This table contains the density of states near the Fermi level, defect formation energy and outward shift of the neighbours of 13 point defects in crystals that contain aluminium. All values were obtained from calculations with PBEsol in GPAW 26.7.0.

```
crystal     crystal structure                                                defect  DOS within 0.4 eV of the Fermi level (states/eV per atom)  defect formation energy (eV)  mean outward shift of neighbours (Å)
MgAlB4                   Immm                           B vacancy, cell of 23 atoms                                                        0.2                         2.513                                  0.12
NbAl3                  I4/mmm                          Nb vacancy, cell of 35 atoms                                                        0.2                         2.642                                 -0.03
Al8Si3C3                   Cm             C vacancy (site 3 of 3), cell of 27 atoms                                                        0.3                         1.181                                 -0.05
NbAlSiC                   R3m                   Si-on-Al antisite, cell of 28 atoms                                                        0.3                         0.373                                 -0.07
YAl2Ge2                 P-3m1                    Al-on-Y antisite, cell of 30 atoms                                                        0.3                         2.867                                 -0.14
Al2Au                  I4/mcm                   Al-on-Au antisite, cell of 24 atoms                                                        0.3                         0.977                                  0.01
Al2Ga2PdGe                R3m                   Ge-on-Pd antisite, cell of 24 atoms                                                        0.3                         2.297                                  0.12
BaAl4                  I4/mmm            Al vacancy (4-fold site), cell of 24 atoms                                                        0.3                         0.965                                 -0.08
Ti3Al8Mo                 Amm2            Ti vacancy (site 3 of 3), cell of 35 atoms                                                        0.5                         1.626                                 -0.04
BaAl9Fe2               P6/mmm           Al vacancy (10-fold site), cell of 23 atoms                                                        0.5                         2.154                                  0.00
Ba3Al2Si2                Immm                   Al-on-Si antisite, cell of 35 atoms                                                        0.6                         0.962                                  0.06
TiTaAl6                 P-6m2     Ti-on-Al antisite (site 1 of 2), cell of 24 atoms                                                        0.6                        -0.345                                  0.00
Ti2TaAl5               P4/mmm  Al vacancy (next to 8 Al and 4 Ti), cell of 31 atoms                                                        0.6                         2.131                                 -0.02
```

For the crystals considered here, the outward shift of the neighbours and the density of states near the Fermi level vary largely independently of each other. Energies are reported for neutral defects, the atoms being exchanged with the pure elements.